# Calculated density of states near the Fermi level, Fermi velocity and minimum optical phonon frequency of crystals that contain hafnium

We calculate the density of states near the Fermi level, Fermi velocity and minimum optical phonon frequency of 18 crystals that contain hafnium. We use r2SCAN and run the calculations in the unnamed code. The table below shows the results. The mean atomic mass is not a calculated result. It follows from the formula alone.

```
crystal     structure  DOS within 0.2 eV of the Fermi level (states/eV per atom)  mean atomic mass (u)  mean Fermi velocity (×10⁵ m/s)  min. optical phonon at Γ (cm⁻¹)
HfNbC2           R-3m                                                       0.30                    74                            6.72                              143
HfWN             P3m1                                                       0.30                   125                            6.47                              105
ZrHfAsC          P3m1                                                       0.57                    89                            3.27                              143
Hf2GeSn           R3m                                                       0.41                   137                            4.92                               96
HfSi             Cmmm                                                       0.42                   103                            5.49                               93
HfNbSi           P3m1                                                       0.58                   100                            4.70                              143
HfAlCu2          P4mm                                                       0.48                    83                            4.92                              124
YZrHf2           Pmm2                                                       0.77                   134                            2.96                               74
ScHfCu2        P4/mmm                                                       0.95                    88                            3.02                              106
HfTaC2         P4/mmm                                                       0.25                    96                            8.51                              160
Zr3Hf      Cu3Au type                                                       1.40                   113                            4.50                               97
HfSi2          I4/mmm                                                       0.58                    78                            6.08                              170
BaHfZn2        P4/mmm                                                       0.53                   112                            4.75                               64
HfWSi2          P-6m2                                                       0.42                   105                            4.53                              114
Hf2Ni    antifluorite                                                       1.44                   139                            2.49                              150
HfAg           P4/nmm                                                       0.52                   143                            4.84                              118
HfTiGe2        P4/mmm                                                       0.24                    93                            4.06                               92
HfNbC2         P4/mmm                                                       0.28                    74                            7.52                              187
```

The density of states near the Fermi level and the Fermi velocity tend to move in opposite directions. A higher density of states near the Fermi level usually goes with a lower Fermi velocity. An exception is HfSi2 against HfTiGe2: HfSi2 has the higher density of states near the Fermi level of the two (0.58 states/eV per atom against 0.24 states/eV per atom), yet its Fermi velocity of 6.08 ×10⁵ m/s is higher than that of HfTiGe2 (4.06 ×10⁵ m/s). The 4 crystals that contain carbon have a mean Fermi velocity of 6.50 ×10⁵ m/s. The others have a mean of 4.55 ×10⁵ m/s. The Fermi velocity of HfTaC2 is 8.51 ×10⁵ m/s. This is the highest value here. The lowest value belongs to Hf2Ni, at 2.49 ×10⁵ m/s.